## Crystals of three elements: calculated density, bulk modulus and mean nearest-neighbour distance

For 10 crystals of three elements, the table reports density, bulk modulus and mean nearest-neighbour distance as obtained from calculations with MACE-MPA-0. These calculations were carried out in MACE.

| crystal | density (g/cm³) | bulk modulus (GPa) | mean nearest-neighbour distance (Å) |
|---|---|---|---|
| SrSi2Sn2 (P-3m1) | 4.7 | 43 | 2.8201 |
| Li6CS (P-6m2) | 1.5 | 45 | 2.1949 |
| LiCuSn (P6_3/mmc) | 6.1 | 59 | 2.7113 |
| Si5GeSn2 (Pm) | 3.9 | 74 | 2.4237 |
| Ga6P5N (P31m) | 4.3 | 75 | 2.2161 |
| Al4As3P (R3m) | 3.3 | 87 | 2.4392 |
| SrPdO2 (P4/mmm) | 6.4 | 96 | 2.2075 |
| PtGeAs (half-Heusler) | 10.0 | 120 | 2.6460 |
| MnGaFe (P6_3/mmc) | 7.8 | 125 | 2.4526 |
| Hf2GaPt (Pmmm) | 14.2 | 140 | 2.9123 |

Across the table, the bulk modulus is highest for Hf2GaPt and lowest for SrSi2Sn2. The two values are 140 GPa and 43 GPa. Crystals with a higher bulk modulus tend to have a higher density.

One exception concerns Al4As3P and SrSi2Sn2. Of the two, Al4As3P has the higher bulk modulus, at 87 GPa compared with 43 GPa. Its density of 3.3 g/cm³ is nevertheless lower than the 4.7 g/cm³ found for SrSi2Sn2. Averaged over the 3 crystals that contain tin, the bulk modulus is 59 GPa. For the rest of the table the mean is 98 GPa.